This data set lists the volume per atom, density of states near the Fermi level and formation energy of 10 crystals that contain niobium, all calculated with LDA in GPAW.

```json
[
  {"crystal": "Ta3Nb2", "structure": "C2/m", "volume per atom (Å³)": 17.12, "DOS within 0.2 eV of the Fermi level (states/eV per atom)": 1.33, "formation energy (eV/atom)": -0.0048},
  {"crystal": "Nb3Ge", "structure": "Pm-3n", "volume per atom (Å³)": 16.20, "DOS within 0.2 eV of the Fermi level (states/eV per atom)": 1.32, "formation energy (eV/atom)": -0.3422},
  {"crystal": "Nb4Al3", "structure": "P6/mmm", "volume per atom (Å³)": 16.05, "DOS within 0.2 eV of the Fermi level (states/eV per atom)": 0.93, "formation energy (eV/atom)": -0.2657},
  {"crystal": "NbSeS", "structure": "P6_3mc", "volume per atom (Å³)": 19.57, "DOS within 0.2 eV of the Fermi level (states/eV per atom)": 0.89, "formation energy (eV/atom)": -1.0749},
  {"crystal": "NbPt", "structure": "Pmma", "volume per atom (Å³)": 15.54, "DOS within 0.2 eV of the Fermi level (states/eV per atom)": 0.81, "formation energy (eV/atom)": -0.6692},
  {"crystal": "NbSnS4", "structure": "P-6m2", "volume per atom (Å³)": 19.19, "DOS within 0.2 eV of the Fermi level (states/eV per atom)": 0.52, "formation energy (eV/atom)": -0.7157},
  {"crystal": "Nb2W2Mo", "structure": "C2/m", "volume per atom (Å³)": 15.85, "DOS within 0.2 eV of the Fermi level (states/eV per atom)": 0.51, "formation energy (eV/atom)": -0.0708},
  {"crystal": "TaNbCN", "structure": "Pmm2", "volume per atom (Å³)": 10.69, "DOS within 0.2 eV of the Fermi level (states/eV per atom)": 0.50, "formation energy (eV/atom)": -0.9424},
  {"crystal": "TiNbW2Si4", "structure": "Pmm2", "volume per atom (Å³)": 14.57, "DOS within 0.2 eV of the Fermi level (states/eV per atom)": 0.43, "formation energy (eV/atom)": -0.3008},
  {"crystal": "NbWO4", "structure": "I-4m2", "volume per atom (Å³)": 10.73, "DOS within 0.2 eV of the Fermi level (states/eV per atom)": 0.22, "formation energy (eV/atom)": -2.5999}
]
```

Looking at the density of states near the Fermi level and the volume per atom side by side, the two tend to rise together. Compare Nb4Al3 with NbSnS4. Although Nb4Al3 has the higher density of states near the Fermi level (0.93 states/eV per atom, against 0.52 states/eV per atom for NbSnS4), its volume per atom of 16.05 Å³ is smaller than the 19.19 Å³ of NbSnS4.